Below are 7 point defects in crystals that contain selenium. The maximum gap near the Fermi level and maximum atomic spin moment in the table come from r2SCAN calculations run in GPAW 26.7.0. All geometries come from an earlier relaxation with PBE.

| crystal | crystal structure | defect | max. gap near the Fermi level (eV) | max. spin moment of an atom (μB) |
|---|---|---|---|---|
| Al2SeS | – | Sb-doped, sheet, cell of 36 atoms | 1.43 | 0.234 |
| In2CdSe4 | P-42m | In vacancy, cell of 27 atoms | 1.14 | 0.092 |
| Li4SeS | R-3m | P-doped, cell of 24 atoms | 2.47 | 0.254 |
| Li2Se | Immm | F interstitial, +0.5% biaxial strain in the (110) plane, cell of 25 atoms | 2.58 | 0.307 |
| Ga2CdSe4 | I-4 | Bi-doped, cell of 35 atoms | 1.51 | 0.209 |
| GaInSe2 | – | Cd-doped, sheet, cell of 36 atoms | 1.16 | 0.094 |
| ZrCrAgSe4 | P2/m | Co-doped, cell of 28 atoms | 0.38 | 2.910 |

I could not find a consistent link between the maximum atomic spin moment and the maximum gap near the Fermi level in these data. Co-doped ZrCrAgSe4 has the largest maximum atomic spin moment in the table at 2.910 μB, and the In vacancy in In2CdSe4 the smallest maximum atomic spin moment at 0.092 μB.